## Calculated mean nearest-neighbour distance and maximum atomic spin moment for crystals that contain molybdenum

Using SIESTA and vdW-DF-cx, the mean nearest-neighbour distance and maximum atomic spin moment were calculated for 6 crystals that contain molybdenum. The results are tabulated below. The mean atomic mass is not a calculated result but follows directly from the chemical formula.

```
crystal            mean atomic mass (u)  mean nearest-neighbour distance (Å)  max. spin moment of an atom (μB)
CoW6Mo (P-6m2)                      157                                 2.72                             0.331
VMoS4 (P-6m2)                        46                                 2.38                             0.770
NbVMo2S8 (P-6m2)                     49                                 2.42                             0.817
VMoCl6 (P-31m)                       45                                 2.38                             1.719
VMoI6 (P-31m)                       114                                 2.77                             2.117
FeMo2 (CdI2 type)                    83                                 2.59                             2.363
```

A higher mean atomic mass usually goes with a larger mean nearest-neighbour distance in this table. The trend does not hold for CoW6Mo and VMoI6. Although the mean atomic mass of CoW6Mo is higher (157 u compared with 114 u), its mean nearest-neighbour distance of 2.72 Å is smaller than the 2.77 Å of VMoI6.